## Crystals that contain arsenic: maximum atomic spin moments

Calculated maximum atomic spin moments for 13 crystals that contain arsenic. Method: PBE. Code: CP2K 2026.2. The mean atomic mass column comes from the formula, not from the calculations.

\begin{tabular}{lrrr}
\hline
crystal & structure & max. spin moment of an atom (μB) & mean atomic mass (u) \\
\hline
MnAs2O6 & P-31m & 4.88 & 33.42 \\
MnFeAs2O6 & Cm & 4.10 & 35.66 \\
Mn3Co3AsP2 & P-62m & 3.22 & 53.16 \\
Mn2AsP & Pmc2\_1 & 1.92 & 53.94 \\
MnCoAs & P-62m & 3.51 & 62.93 \\
Mn3Co3SbAsP & P-6 & 3.38 & 63.25 \\
VMnAs2 & P-3m1 & 3.18 & 63.93 \\
FeAs & Pnma & 1.43 & 65.38 \\
LaFe4As12 & Im-3 & 0.25 & 74.20 \\
RbLaMn4As4 & C2/m & 4.05 & 74.38 \\
TiGaInAs3 & P3m1 & 1.13 & 76.20 \\
LaCo2As2 & I4/mmm & 0.84 & 81.32 \\
Co2NiIrAs2 & P-62m & 0.65 & 86.44 \\
\hline
\end{tabular}

Largest value of maximum atomic spin moment is for MnAs2O6 (4.88 μB). Smallest is for LaFe4As12 (0.25 μB). Maximum atomic spin moment and mean atomic mass tend to move in opposite directions here. There are exceptions. RbLaMn4As4 is an exception with respect to Mn2AsP. Its maximum atomic spin moment is larger (4.05 μB against 1.92 μB), but its mean atomic mass is higher (74.38 u against 53.94 u). 8 crystals contain manganese. Their mean maximum atomic spin moment is 3.53 μB. The others average 0.86 μB. Close in maximum atomic spin moment, not in mean atomic mass. MnFeAs2O6: 4.10 μB and 35.66 u. RbLaMn4As4: 4.05 μB and 74.38 u.